# Calculated estimated Vickers hardness, elastic constant C44 and bulk modulus of crystals of three elements

Listed here are 11 crystals of three elements with their estimated Vickers hardness, elastic constant C44 and bulk modulus. The values come from calculations with PET-OMAD-S, run in UPET 0.3.1.

| crystal | estimated Vickers hardness (GPa) | C44 (GPa) | bulk modulus (GPa) |
|---|---|---|---|
| In5As3N2 (R3m) | 3.8 | 21 | 70 |
| Al3GaSb4 (P-4m2) | 4.3 | 37 | 47 |
| GaIn2P3 (P3m1) | 5.1 | 30 | 68 |
| Al3InP4 (I-42m) | 5.7 | 50 | 78 |
| Al4AsP3 (I-42m) | 6.2 | 54 | 79 |
| Si14GeC (P-42m) | 8.5 | 67 | 96 |
| Ga4SbN3 (P-43m) | 8.7 | 72 | 117 |
| Si3Sn3N8 (R3) | 10.6 | 66 | 173 |
| Ga2InN3 (P3m1) | 11.3 | 62 | 157 |
| Ga3InN4 (P-43m) | 12.5 | 114 | 165 |
| AlB5N6 (P3m1) | 35.5 | 152 | 319 |

The estimated Vickers hardness and the elastic constant C44 mostly rise together in this table. Against the trend, Ga2InN3 combines a higher estimated Vickers hardness than Si14GeC (11.3 GPa versus 8.5 GPa) with a lower elastic constant C44 (62 GPa versus 67 GPa).